### Films that contain nickel, calculated mean nearest-neighbour distance, maximum atomic spin moment and density of states near the Fermi level

The following mean nearest-neighbour distance, maximum atomic spin moment and density of states near the Fermi level of 10 films that contain nickel come from calculations I ran in VASP 6.6.1 with PBE.

```
crystal         crystal structure                     film  mean nearest-neighbour distance (Å)  max. spin moment of an atom (μB)  DOS within 0.2 eV of the Fermi level (states/eV per atom)
NiPdPt2(110)                 Pmmm                    4.5 Å                                 2.62                              0.90                                                        1.8
CoNi(111)                       –   8 Å, Ni at the surface                                 2.47                              1.69                                                        1.4
FeNi(110)                    P4mm                    5.3 Å                                 2.47                              3.00                                                        1.2
Fe2Ni3(100)                  C2/m                    7.2 Å                                 2.43                              2.83                                                        1.1
Fe3Ni2Pt(100)                Cmmm                    3.7 Å                                 2.44                              2.99                                                        1.0
Ta5Fe4Ni6(110)                  –  11 Å, Fe at the surface                                 2.56                              2.01                                                        0.9
FeNi3B2(110)                 Fmm2                    3.6 Å                                 1.94                              2.51                                                        0.8
Mn2ZnNi(110)               P4/mmm                    4.1 Å                                 2.47                              3.72                                                        0.7
MnNi(110)                  P4/mmm                    8.2 Å                                 2.48                              3.75                                                        0.7
MnNi2Si(110)              Heusler                    4.0 Å                                 2.40                              3.86                                                        0.6
```

The density of states near the Fermi level ranges from 0.6 states/eV per atom for MnNi2Si(110) to 1.8 states/eV per atom for NiPdPt2(110). I see a general tendency for the maximum atomic spin moment to decrease as the density of states near the Fermi level increases. FeNi(110) goes against this. Its density of states near the Fermi level is higher than that of Ta5Fe4Ni6(110) (1.2 states/eV per atom against 0.9 states/eV per atom), yet its maximum atomic spin moment is larger (3.00 μB against 2.01 μB). Averaged over the 3 crystals that contain manganese, the density of states near the Fermi level is 0.7 states/eV per atom. For the rest it is 1.2 states/eV per atom.